The entries of the following table give the densities of states near the Fermi level of 6 crystals that contain silicon, as computed with WC in PySCF 2.15.1. Before these calculations, the structures were relaxed with a different method, PBE. The mean atomic mass listed in the table is obtained from the formula, not from the calculations.

```
crystal     structure  DOS within 0.2 eV of the Fermi level (states/eV per atom)  mean atomic mass (u)
SiGe2Pb         P-4m2                                                       0.12                 95.14
Pd2Ir2SiGe       P3m1                                                       0.54                116.33
HfSiGe2         P-4m2                                                       0.47                 87.96
SiSn        CsCl type                                                       0.54                 73.40
SiSn        rock salt                                                       0.53                 73.40
Si2Ge2Sn          R3m                                                       0.16                 64.03
```

Pd2Ir2SiGe and SiSn (rock salt) have almost the same density of states near the Fermi level, 0.54 states/eV per atom and 0.53 states/eV per atom, yet their values of the mean atomic mass differ clearly, at 116.33 u and 73.40 u. Comparing the density of states near the Fermi level with the mean atomic mass across the table reveals no clear trend.